The table lists the effective electron mass and minimum direct gap of 7 crystals that contain magnesium, calculated with RPBE in SIESTA. Prior to these calculations, the structures were relaxed with PBEsol.

```
crystal,structure,electron mass (mₑ),minimum direct gap (eV)
LaMg2TaO6,R-3,1.6,4.446
Mg4ZnO5,Immm,0.3,3.777
MgSnO3,R-3,0.3,3.051
Mg3AlInO6,R3m,0.4,2.911
MgZn3CdS5,R3m,0.2,2.120
MgZn3CdSe5,R3m,0.1,1.395
MgZn3CdTe5,R3m,0.1,1.384
```

The extremes of the minimum direct gap were 4.446 eV for LaMg2TaO6 and 1.384 eV for MgZn3CdTe5. In general, a larger minimum direct gap went together with a larger effective electron mass, although not in every case. The comparison of Mg4ZnO5 with Mg3AlInO6 ran counter to this: a minimum direct gap of 3.777 eV against 2.911 eV came with an effective electron mass of 0.3 mₑ against 0.4 mₑ, so the effective electron mass of Mg4ZnO5 was smaller. Replacing one element by the next heavier member of its group decreased the minimum direct gap at each step: MgZn3CdS5 2.120 eV, MgZn3CdSe5 1.395 eV, MgZn3CdTe5 1.384 eV.